**Crystals of four elements: band gaps from calculation**

For 8 crystals of four elements, the band gaps were calculated with HSE06 in VASP 6.6.1, and the table gathers the results. The atomic positions and cell shapes were taken from PBE relaxations done beforehand. The mean atomic mass column is read off the formula, not computed in the runs.

```
crystal	structure	mean atomic mass (u)	band gap (eV)
Ba2SnPbO6	Fm-3m	69.66	0.31
Sc2BeP2S	P-6m2	32.16	1.17
Li2ZnCdAs2	P-4m2	56.92	0.97
Sr4ScNbSe8	C2/m	80.01	0.46
LaAgSeO	P3m1	85.44	0.92
Al2GaInN4	P-42m	36.82	2.97
K2ReICl5	I4mm	63.17	2.72
ZrAl2PbSe6	I-42m	82.62	0.43
```

Where the mean atomic mass is higher, the band gap is usually smaller. The rule does not hold for every pair. LaAgSeO has a higher mean atomic mass than Ba2SnPbO6 (85.44 u against 69.66 u), yet a larger band gap (0.92 eV against 0.31 eV).